**Reading a table of crystals of space group P3m1 that contain carbon: formation energy, density and lattice parameter a**

The formation energy, density and lattice parameter a of 7 crystals of space group P3m1 that contain carbon appear in the table that follows. They come from calculations with r2SCAN+rVV10, carried out in VASP. The mean atomic mass listed here is fixed by the formula and is not part of the computed data.

| crystal | formation energy (eV/atom) | mean atomic mass (u) | density (g/cm³) | a (Å) |
|---|---|---|---|---|
| TaPbC2 | 0.7976 | 103.04 | 10.22 | 3.447 |
| Ta3Ge2Pb3C4 | 0.6775 | 113.15 | 9.92 | 3.476 |
| SiPb3C2 | 0.5738 | 112.28 | 9.16 | 3.328 |
| TiNbCN | -1.2297 | 41.70 | 6.67 | 3.020 |
| SiSn3C2 | 0.4644 | 68.04 | 6.01 | 3.254 |
| Ge3C | 0.5693 | 57.48 | 5.57 | 3.601 |
| SiGe3C2 | 0.4273 | 45.00 | 4.88 | 3.045 |

The mean atomic mass and the formation energy broadly rise together: the crystals with a higher mean atomic mass are, for the most part, those with a higher formation energy. Compare Ta3Ge2Pb3C4 with TaPbC2: Ta3Ge2Pb3C4 has the higher mean atomic mass, 113.15 u as against 103.04 u, and yet its formation energy (0.6775 eV/atom) is lower than that of TaPbC2 (0.7976 eV/atom). Of the crystals listed, 3 contain lead. Their mean formation energy is 0.6830 eV/atom, against 0.0578 eV/atom for the others.